**Crystals of space group P-6c2: calculated lattice parameter a and net spin moment per atom**

The lattice parameter a and net spin moment per atom of 11 crystals of space group P-6c2 have been calculated with PBE+U, using VASP. The results are collected in the following table.

| crystal | a (Å) | net moment per atom (μB) |
|---|---|---|
| BaCrSi3O9 | 6.679 | 0.00 |
| KNiN3O9 | 7.099 | 0.00 |
| KZn3NiF9 | 7.131 | 0.14 |
| Be3TlNiF9 | 6.752 | 0.14 |
| RbZn3NiF9 | 7.299 | 0.14 |
| KNiHg3F9 | 6.922 | 0.14 |
| CsBe3CoF9 | 6.917 | 0.21 |
| RbZn3FeF9 | 7.372 | 0.29 |
| RbMg3MnF9 | 7.343 | 0.36 |
| TaCr3TlO9 | 7.210 | 0.43 |
| RbVMn3O9 | 7.305 | 0.64 |

- For RbZn3NiF9 and RbVMn3O9, the lattice parameters a of 7.299 Å and 7.305 Å are close, whereas the net spin moments per atom, 0.14 μB and 0.64 μB, are not.
- Crystals with a larger lattice parameter a tend to have a larger net spin moment per atom as well.
- Against the trend, a larger lattice parameter a is found for KNiN3O9 than for Be3TlNiF9 (7.099 Å and 6.752 Å), whereas the net spin moment per atom of KNiN3O9 is smaller: 0.00 μB, compared with 0.14 μB.
- For the 5 entries that contain nickel, the mean net spin moment per atom comes to 0.11 μB. The other entries give a mean of 0.32 μB.

It should be kept in mind that the possibility of making all of these crystals is not shown by such calculations. Some of them exist only on paper.